# Calculated mean nearest-neighbour distance, band gap and formation energy for crystals of space group Cm that contain sulfur

The table below lists mean nearest-neighbour distance, band gap and formation energy for 16 crystals of space group Cm that contain sulfur, all calculated with PBE+D3(BJ) in CP2K.

```
crystal      mean nearest-neighbour distance (Å)  band gap (eV)  formation energy (eV/atom)
Li3PSe3S                                    2.25          1.897                       -0.82
Li3PSeS3                                    2.20          2.443                       -0.97
Zn4TeS3                                     2.37          0.840                       -0.74
Ge2SeS3                                     2.28          1.185                       -0.32
Ge2Se3S                                     2.33          0.737                       -0.22
Cd3Se2S                                     2.59          0.652                       -0.61
InBiS3                                      2.61          0.942                       -0.46
Cd3TeSeS                                    2.63          0.508                       -0.51
BiSbS3                                      2.58          0.523                       -0.37
Cd6TeSe2S3                                  2.60          0.473                       -0.57
Zn3CdTe2SeS                                 2.49          0.733                       -0.53
InBi2SbS6                                   2.59          0.759                       -0.43
MgZn2CdS4                                   2.38          1.919                       -0.98
Cd3SeS2                                     2.57          0.823                       -0.64
In6TeSe3S2                                  2.63          0.442                       -0.50
Cd6Te3Se2S                                  2.67          0.480                       -0.46
```

The band gap of Li3PSeS3 is largest in the table at 2.443 eV, while that of In6TeSe3S2 is smallest at 0.442 eV. Band gap and mean nearest-neighbour distance tend to move in opposite directions here: where the band gap is larger, the mean nearest-neighbour distance is mostly smaller. InBiS3 and Zn3CdTe2SeS don't fit this. The band gap of InBiS3 is larger (0.942 eV vs. 0.733 eV), but its mean nearest-neighbour distance of 2.61 Å is larger than the 2.49 Å of Zn3CdTe2SeS. Among the crystals, 6 contain tellurium. Their mean band gap is 0.579 eV, against 1.188 eV for the remaining ones.